For each of 16 crystals that contain gold, the workflow calculated the degree of spin polarisation near the Fermi level and density of states near the Fermi level with PBE, using GPAW. The results are collected in the following table. The structures used here were relaxed beforehand with PBEsol, a separate method from the one used for the properties.

\begin{tabular}{lrr}
\hline
crystal & degree of spin polarisation (\%) & DOS within 0.2 eV of the Fermi level (states/eV per atom) \\
\hline
Ni2Au (Immm) & 74.22 & 1.6 \\
Fe2Ni3Au3 (Pmmm) & 73.48 & 1.2 \\
Ni2AgAu (Pmm2) & 62.01 & 1.1 \\
Co3Au3Sn2 (P-6m2) & 59.23 & 1.1 \\
Co3Au3Sn2 (Pmm2) & 60.98 & 1.1 \\
CoAuAs (P-62m) & 59.77 & 1.0 \\
FeCo2Ni4Au (Pmm2) & 67.50 & 1.0 \\
CoCuAu2 (C2/m) & 70.38 & 0.9 \\
Al2Co3Au3 (Fmmm) & 68.04 & 0.8 \\
TiCu2Au (P4/mmm) & 24.65 & 0.8 \\
FeAu3 (C2/m) & 60.35 & 0.7 \\
BaMnAu2 (P4/mmm) & 42.97 & 0.7 \\
TiAu2 (I4/mmm) & 37.73 & 0.6 \\
Zn2CrAu (P4/mmm) & 13.33 & 0.5 \\
Mn2AgAuAs2 (P-4m2) & 12.25 & 0.4 \\
MnAl5Co2AuPt (Pm) & 26.16 & 0.4 \\
\hline
\end{tabular}

Across the table, crystals with a higher density of states near the Fermi level mostly have a higher degree of spin polarisation near the Fermi level as well, although the link is not strict. Not every pair fits the tendency. The density of states near the Fermi level of Co3Au3Sn2 (P-6m2) (1.1 states/eV per atom) is higher than that of Al2Co3Au3 (0.8 states/eV per atom), but the degree of spin polarisation near the Fermi level of Co3Au3Sn2 (P-6m2), 59.23 %, is lower than the 68.04 % found for Al2Co3Au3. If the crystals that contain manganese are taken separately, their 3 values of degree of spin polarisation near the Fermi level average 27.13 %, whereas the others average 56.28 %.